Here we give calculated band gap and surface energy for 11 films with (11-20) faces. All values come from PBE runs in GPAW 26.7.0.

<table>
<tr><th>crystal</th><th>crystal structure</th><th>film</th><th>band gap (eV)</th><th>surface energy (J/m²)</th></tr>
<tr><td>In2SbP(11-20)</td><td>P3m1</td><td>4.4 Å</td><td>1.634</td><td>0.3</td></tr>
<tr><td>AlInSbN(11-20)</td><td>R3m</td><td>3.9 Å</td><td>1.441</td><td>0.2</td></tr>
<tr><td>InCuTe2(11-20)</td><td>P3m1</td><td>4.4 Å</td><td>1.163</td><td>0.2</td></tr>
<tr><td>GaAlAs2(11-20)</td><td>R3m</td><td>12.2 Å</td><td>1.006</td><td>0.6</td></tr>
<tr><td>GeSnTeSe(11-20)</td><td>R3m</td><td>19.1 Å</td><td>0.509</td><td>0.3</td></tr>
<tr><td>MgSnTeC(11-20)</td><td>R3m</td><td>5.8 Å</td><td>0.337</td><td>0.1</td></tr>
<tr><td>GeC(11-20)</td><td>R-3m</td><td>8.1 Å</td><td>0.000</td><td>1.3</td></tr>
<tr><td>Lu(11-20)</td><td>hcp</td><td>5.3 Å</td><td>0.000</td><td>1.1</td></tr>
<tr><td>Zr2CN(11-20)</td><td>R-3m</td><td>8.2 Å</td><td>0.000</td><td>2.9</td></tr>
<tr><td>CoNiPt2Si2(11-20)</td><td>R3m</td><td>5.8 Å</td><td>0.000</td><td>1.8</td></tr>
<tr><td>YTe(11-20)</td><td>NiAs type</td><td>10.6 Å</td><td>0.000</td><td>0.7</td></tr>
</table>

Of all entries, Zr2CN(11-20) has the highest surface energy, at 2.9 J/m², and MgSnTeC(11-20) the lowest, at 0.1 J/m². On the whole, entries whose surface energy is higher show a smaller band gap. In2SbP(11-20) runs against this trend: its surface energy is higher than that of MgSnTeC(11-20) (0.3 J/m² against 0.1 J/m²), yet its band gap, at 1.634 eV, is larger than the 0.337 eV of MgSnTeC(11-20). Taken as a group, the 3 crystals that contain indium have a mean surface energy of 0.2 J/m², while the others have one of 1.1 J/m².